The table below gives the elastic constant C33, elastic constant C11, maximum zone-centre phonon frequency without LO shift and basal-plane Drude plasma energy of 9 crystals that contain ruthenium, all calculated with PBEsol in the unnamed plane-wave code.

```
crystal            C33 (GPa)  C11 (GPa)  max. phonon at Γ, no LO shift (cm⁻¹)  basal-plane Drude plasma energy (eV)
Al3Ni2Ru (P-3m1)       357.2     314.17                                   369                                  5.03
Al4CuRu (I422)         183.0     144.88                                   367                                  6.39
AlCuIrRu (P3m1)        392.2     393.40                                   352                                  4.82
AlRu3Mo2 (P4/mmm)      332.3     443.09                                   338                                  7.33
TiAlAgRu (I-4m2)       240.8     195.26                                   323                                  4.54
CuPtIrRu (P4mm)        366.7     555.59                                   258                                  6.33
TiAgRu2 (I-4m2)        320.8     283.57                                   239                                  4.14
TiTa2Ru3 (P-3m1)       385.2     343.86                                   218                                  4.97
Ta2AgRu (I4/mmm)       355.3     243.22                                   210                                  5.89
```

I can't see any clear relation between basal-plane Drude plasma energy and elastic constant C11 in this table. Compare Al4CuRu and CuPtIrRu: nearly equal in basal-plane Drude plasma energy (6.39 eV, 6.33 eV), yet clearly apart in elastic constant C11 (144.88 GPa, 555.59 GPa).